PET-OMAD-S calculations in UPET 0.3.1 supply the elastic constant C11, Poisson's ratio and Debye temperature for the 10 crystals of space group P-6 of this table.

```
crystal   C11 (GPa)  Poisson's ratio  elastic Debye temperature (K)
Pt6SiGe2     247.30           0.4213                            197
Pt6Si2Ge     283.95           0.4018                            230
ZrPd4Si      240.30           0.3983                            266
Pd6SiGe2     241.68           0.3774                            288
Si3Pb3N8     198.51           0.2670                            411
V3Ga3N8      208.50           0.3790                            441
TaNbMoP3     269.40           0.2630                            483
TaVMoP3      282.11           0.2447                            524
ZrTaN2       425.27           0.2529                            551
TaNbN2       458.70           0.2621                            563
```

Pt6SiGe2 has the highest Poisson's ratio in the table (0.4213). The lowest belongs to TaVMoP3 (0.2447). Where the Poisson's ratio is higher, the Debye temperature is usually lower. Compared with TaVMoP3, TaNbN2 has the higher Poisson's ratio (0.2621 against 0.2447) and still the higher Debye temperature (563 K against 524 K).